Using Quantum ESPRESSO 7.5 at the PBEsol level, we obtain the band gap and ionisation energy for 17 films with (110) faces. The table below summarizes them.

```
crystal           crystal structure                    film  band gap (eV)  ionisation energy (eV)
YScN2(110)                   P4/mmm                   9.4 Å          0.000                    3.18
CdSnAs2(110)                  I-42d                   6.5 Å          0.249                    4.98
Sc2AlGaN4(110)               P4/mmm                  10.8 Å          0.438                    3.82
Mg3Te2S(110)                      –  12 Å, S at the surface          0.587                    4.35
HgS(110)                zinc blende                   8.3 Å          0.670                    5.53
InSb(110)               zinc blende                   9.2 Å          0.704                    4.58
Sc4InN5(110)                 I4/mmm                   9.0 Å          0.821                    3.88
Si(110)                     diamond        11.5 Å, H-capped          0.855                    4.65
BaTe(110)                 rock salt                   7.4 Å          0.857                    3.61
CdS(110)                zinc blende                   6.2 Å          1.720                    5.86
MgO(110)                  rock salt                  14.9 Å          2.187                    4.69
ZnS(110)                zinc blende                  11.4 Å          2.344                    6.04
AlN(110)                zinc blende                   6.2 Å          2.504                    5.81
Li2S(110)              antifluorite                   4.0 Å          3.442                    5.24
CsBr(110)                 CsCl type                   9.0 Å          3.885                    5.20
KF(110)                   rock salt                   7.5 Å          4.750                    5.65
Li3Al3H2F10(110)                  –   9 Å, H at the surface          5.532                    7.54
```

A larger band gap tends to go with a higher ionisation energy in this table. BaTe(110) and CdSnAs2(110) depart from the trend. With a band gap of 0.857 eV, BaTe(110) exceeds CdSnAs2(110) (0.249 eV), yet the ionisation energy of BaTe(110), 3.61 eV, is lower than that of CdSnAs2(110), 4.98 eV. Among these crystals, Li3Al3H2F10(110) has the highest ionisation energy, 7.54 eV, and YScN2(110) the lowest, 3.18 eV. The 3 crystals that contain scandium have a mean ionisation energy of 3.63 eV, the others one of 5.27 eV.